Below, 9 carbon interstitials are listed together with their density of states near the Fermi level and defect formation energy, which were obtained from PBEsol calculations in VASP.

```
crystal  crystal structure                            defect  DOS within 0.4 eV of the Fermi level (states/eV per atom)  defect formation energy (eV)
Zr                     hcp  C interstitial, cell of 37 atoms                                                      1.032                        -1.716
LaIr3                 R-3m  C interstitial, cell of 37 atoms                                                      0.836                         2.004
RuO2                rutile  C interstitial, cell of 25 atoms                                                      0.569                         3.360
CoNiB2                Amm2  C interstitial, cell of 25 atoms                                                      0.432                         4.275
LaAlGe               P-6m2  C interstitial, cell of 25 atoms                                                      0.343                         1.361
Au                     fcc  C interstitial, cell of 28 atoms                                                      0.327                         4.416
Zr4CN3               Pm-3m  C interstitial, cell of 33 atoms                                                      0.265                         4.505
InN              rock salt  C interstitial, cell of 33 atoms                                                      0.129                         3.982
ScN              rock salt  C interstitial, cell of 33 atoms                                                      0.127                         5.249
```

Of all entries, the C interstitial in ScN has the highest defect formation energy, at 5.249 eV, while the C interstitial in Zr has the lowest, at -1.716 eV. Where the density of states near the Fermi level is higher, the defect formation energy is mostly lower. Against the trend, a higher density of states near the Fermi level is found for the C interstitial in RuO2 than for the C interstitial in LaAlGe (0.569 states/eV per atom and 0.343 states/eV per atom), whereas the defect formation energy of the C interstitial in RuO2 is higher: 3.360 eV, compared with 1.361 eV. A mean defect formation energy of 4.579 eV is found for the 3 crystals that contain nitrogen, compared with 2.283 eV for the rest. The energies listed are those of neutral defects, with the atoms added or removed taken from or given to the pure elements.